The table lists the effective electron mass and density of 9 crystals that contain nitrogen. All values were calculated with PBEsol in Quantum ESPRESSO.

| crystal | structure | electron mass (mₑ) | density (g/cm³) |
|---|---|---|---|
| AlGaInN3 | Cc | 0.16 | 5.75 |
| YScIn2N4 | Pmm2 | 0.23 | 6.90 |
| Sc3AlInN5 | I4mm | 0.24 | 5.24 |
| Al3GaInB3N8 | Pm | 0.42 | 4.60 |
| MgMoN2 | P6_3/mmc | 0.59 | 6.45 |
| Li4SiPCN3 | Amm2 | 0.60 | 1.44 |
| ScNO4 | I4_1/amd | 0.97 | 3.60 |
| ZrHfSi3GeN8 | Pm | 1.04 | 5.14 |
| Sc2BN3 | P3m1 | 1.14 | 3.45 |

Of all crystals listed, YScIn2N4 has the highest density (6.90 g/cm³). Li4SiPCN3 has the lowest density (1.44 g/cm³). The density generally decreases with increasing effective electron mass. This holds for most, though not necessarily all, of the crystals. The trend does not hold for MgMoN2 and Sc3AlInN5. MgMoN2 has a larger effective electron mass than Sc3AlInN5 (0.59 mₑ and 0.24 mₑ). Its density of 6.45 g/cm³ is still higher than the 5.24 g/cm³ of Sc3AlInN5.